Calculated with SevenNet-0 in SevenNet 0.13.0: lattice parameter c and bulk modulus for 7 crystals with the wurtzite structure. The mean atomic mass column comes from the formula, not from the calculations.

```
crystal,mean atomic mass (u),c (Å),bulk modulus (GPa)
BeO,12.5,4.398,207.59
BeS,20.5,5.632,95.93
CdO,64.2,5.855,87.42
BeSe,44.0,6.043,67.53
NbN,53.5,6.142,202.60
BeTe,68.3,6.596,55.64
InAs,94.9,7.158,39.79
```

Bulk modulus tends to be lower where mean atomic mass is higher. CdO and BeSe go against this: CdO has the higher mean atomic mass (64.2 u against 44.0 u) but the higher bulk modulus (87.42 GPa against 67.53 GPa).